# Crystals of three elements: density and volume per atom

The density and volume per atom given here for 11 crystals of three elements came from SevenNet-0+D3(BJ) calculations run in SevenNet 0.13.0. Mean atomic masses were taken from the formulas, not from the calculations.

```
crystal,structure,mean atomic mass (u),density (g/cm³),volume per atom (Å³)
ZrHf2Se6,P-3m1,102,7.043,24.155
BiSbS3,P2_1/m,85,5.835,24.299
ZrHf2S6,P-3m1,71,5.484,21.551
CsKCl2,R-3m,61,2.779,36.289
LaCuO2,R-3m,59,5.435,17.908
HfSiO4,F-43m,45,3.228,23.195
AlInO3,P6_3/mmc,38,5.697,11.064
RbAlO2,Fd-3m,36,3.662,16.377
GeSiC2,P-4m2,31,4.654,11.127
MgAl2S4,R-3m,30,2.414,20.294
Si5GeN8,R-3m,23,4.494,8.581
```

A larger volume per atom tended to go with a higher mean atomic mass in this table. Not every pair followed it. MgAl2S4 had a larger volume per atom than AlInO3 (20.294 Å³ against 11.064 Å³), but a mean atomic mass of 30 u, which was lower than the 38 u of AlInO3. CsKCl2 came out with the largest volume per atom (36.289 Å³), while Si5GeN8 had the smallest (8.581 Å³). Averaged over the 3 crystals that contain silicon, the volume per atom was 14.301 Å³. For the remaining crystals the mean was 21.492 Å³.